### Density, Young's modulus, Grüneisen parameter and heat capacity at 300 K across crystals of three elements

The table below collects the density, Young's modulus, Grüneisen parameter and heat capacity at 300 K for 10 crystals of three elements, computed with r2SCAN in VASP 6.6.1.

```
crystal   structure  density (g/cm³)  Young's modulus (GPa)  Grüneisen parameter at 300 K  isobaric heat capacity at 300 K (J/(K·mol of atoms))
Co3PtSi4         R3            8.753                  235.9                          2.25                                                    23
NiIrSi4      P4/mmm            7.119                  151.8                          1.73                                                    22
CaPb3F8       Pm-3m            6.907                   76.6                          2.20                                                    24
CaCd3F8       Pm-3m            5.531                   99.7                          1.87                                                    23
Sc3InO        Pm-3m            5.029                  164.4                          1.65                                                    23
Sc3GaO        Pm-3m            4.459                  178.2                          1.63                                                    23
Sc2AlN3       P-3m1            4.233                  386.9                          1.81                                                    18
GaAl3N4          Cm            4.030                  317.4                          0.76                                                    16
Ca3CdF8       Pm-3m            3.966                  109.7                          1.72                                                    22
Sc3AlO        Pm-3m            3.513                  170.4                          1.54                                                    22
```

Most of the time, the crystal with the higher density is also the one with the larger Grüneisen parameter. Not every pair fits. With 7.119 g/cm³, NiIrSi4 has a higher density than CaCd3F8 (5.531 g/cm³), and still its Grüneisen parameter of 1.73 is smaller than that of CaCd3F8, 1.87. Nothing in the table has a Grüneisen parameter above that of Co3PtSi4, 2.25, or below that of GaAl3N4, 0.76. The 3 crystals that contain aluminium have a mean Grüneisen parameter of 1.37, and the rest a mean of 1.86.